## Table of minimum direct gaps for crystals of two elements

Calculations with RPBE, performed in PySCF, provide the minimum direct gaps of the 10 crystals of two elements tabulated below. Structural relaxation had been performed separately, with r2SCAN, before the values reported here were computed. Unlike the other columns, the mean atomic mass is derived from the formula alone and not from the calculations.

| crystal | mean atomic mass (u) | minimum direct gap (eV) |
|---|---|---|
| CsCl (CsCl type) | 84.2 | 5.500 |
| SrSe (rock salt) | 83.3 | 3.003 |
| ZnS (P6_3mc) | 48.7 | 2.312 |
| ZnS (zinc blende) | 48.7 | 2.280 |
| SnS2 (I-42d) | 60.9 | 2.077 |
| Cs2O (R-3m) | 93.9 | 1.636 |
| SiSn (zinc blende) | 73.4 | 0.800 |
| InP (zinc blende) | 72.9 | 0.646 |
| Ta2S5 (Pbam) | 74.6 | 0.632 |
| SiSn (wurtzite) | 73.4 | 0.278 |

Within this set, the mean atomic mass shows no evident dependence on the minimum direct gap. Among the entries, CsCl has the largest minimum direct gap, at 5.500 eV, and SiSn (wurtzite) has the smallest minimum direct gap, at 0.278 eV.